**Table of density, lattice parameter a and band gap for crystals with the rock-salt structure**

For 16 crystals with the rock-salt structure, the density, lattice parameter a and band gap were computed with PBEsol+D3(BJ), using GPAW. The results are given in the table.

```
crystal  density (g/cm³)  a (Å)  band gap (eV)
SnSb                7.40  5.998            0.0
SiC                 4.11  4.016            0.0
LiH                 0.88  3.912            2.7
MgO                 3.67  4.180            4.9
LaS                 5.99  5.745            0.0
AgF                 7.45  4.837            0.0
CdO                 8.47  4.652            0.0
GaN                 7.40  4.220            0.6
SrO                 5.23  5.087            3.2
KF                  2.70  5.226            6.4
CsCl                3.59  6.776            5.0
BaS                 4.55  6.276            1.9
InN                 8.75  4.607            0.2
CaO                 3.52  4.732            3.6
BeO                 3.51  3.616            8.3
CaTe                4.68  6.197            1.2
```

Crystals with a larger band gap mostly have a lower density, though this is a tendency and not a strict rule. The trend does not hold for GaN and SiC. The band gap is 0.6 eV for GaN and 0.0 eV for SiC, while the density is 7.40 g/cm³ and 4.11 g/cm³ respectively, so the density of GaN is higher. The series BeO 3.51 g/cm³, MgO 3.67 g/cm³, CaO 3.52 g/cm³, SrO 5.23 g/cm³ replaces one element by the next one down its group each time. The density does not follow a steady trend along it.

One should expect band gaps from PBEsol+D3(BJ) to be smaller than measured band gaps.